## Calculated formation energy, elastic constant C44 and Debye temperature of crystals that contain zirconium

For 13 crystals that contain zirconium, the formation energy, elastic constant C44 and Debye temperature were calculated with MACE-MPA-0. The calculations were performed with MACE 0.3.16, and the results are collected in the table. The mean atomic mass depends only on the chemical formula and is therefore not a result of the calculations.

| crystal | structure | formation energy (eV/atom) | mean atomic mass (u) | C44 (GPa) | elastic Debye temperature (K) |
|---|---|---|---|---|---|
| NaZr2BiO6 | R3 | -2.72 | 51.0 | 51.3 | 422 |
| MgZrN2 | P3m1 | -1.31 | 35.9 | 41.1 | 536 |
| ZrTaAlC | P-6m2 | -0.62 | 77.8 | 89.6 | 434 |
| CaZrP2 | R-3m | -1.28 | 48.3 | 64.8 | 455 |
| Zr2Hf2C3N | R3m | -1.19 | 73.7 | 190.9 | 622 |
| ZrHf3N4 | P4/mmm | -1.80 | 85.3 | 103.5 | 474 |
| Zr2V3Ni | R-3m | -0.10 | 65.7 | 38.3 | 304 |
| Zr2HfNb2N5 | R3m | -1.46 | 61.7 | 146.1 | 513 |
| Zr2VCN2 | I4mm | -1.17 | 45.6 | 107.5 | 662 |
| ZrSnPb2O6 | P4/mmm | -2.02 | 72.0 | 64.9 | 409 |
| Zr2ZnPt | P4mm | -0.55 | 110.7 | 55.0 | 251 |
| ZrHfB2 | P4/mmm | -0.41 | 72.8 | 51.0 | 424 |
| LuY3Zr4Hf8 | P-6m2 | 0.08 | 139.7 | 38.3 | 231 |

Where the Debye temperature is higher, the elastic constant C44 is mostly higher too. This trend is not followed by MgZrN2 and ZrSnPb2O6. For MgZrN2, the Debye temperature is 536 K and the elastic constant C44 is 41.1 GPa, while for ZrSnPb2O6 they are 409 K and 64.9 GPa. Thus the Debye temperature of MgZrN2 is higher, but its elastic constant C44 is lower.